# The elastic constant C13, Poisson's ratio and Young's modulus of crystals of space group P4/mmm that contain silver

Below you will find 11 crystals of space group P4/mmm that contain silver, each with its elastic constant C13, Poisson's ratio and Young's modulus. These numbers were calculated, not measured: the method is PBEsol, and the program is VASP.

```
crystal  C13 (GPa)  Poisson's ratio  Young's modulus (GPa)
AgRu3       190.98            0.298                  302.1
Cu5Ag       142.42            0.356                  133.4
VAg3        101.03            0.346                  113.4
InCuAg2      92.54            0.391                   73.0
In4NiAg      60.04            0.335                   74.4
CuAgCl2      55.06            0.439                   23.3
Y3Zn2Ag      51.88            0.290                   86.7
Cu2AgN       45.71            0.362                   95.0
NaAgF2       43.86            0.388                   41.8
LiAgCl2      34.79            0.371                   35.9
Li2AgN       20.12            0.279                   70.7
```

There is a tendency here: a higher elastic constant C13 usually goes along with a higher Young's modulus. Here is one case that does not fit: the elastic constant C13 is 92.54 GPa for InCuAg2 and 45.71 GPa for Cu2AgN, while the Young's modulus is 73.0 GPa for InCuAg2 and 95.0 GPa for Cu2AgN, so InCuAg2 has the lower Young's modulus of the two. Here is one more case that breaks the pattern. The elastic constant C13 is higher for CuAgCl2 (55.06 GPa) than for Li2AgN (20.12 GPa), yet the Young's modulus of CuAgCl2, 23.3 GPa, is lower than the 70.7 GPa found for Li2AgN.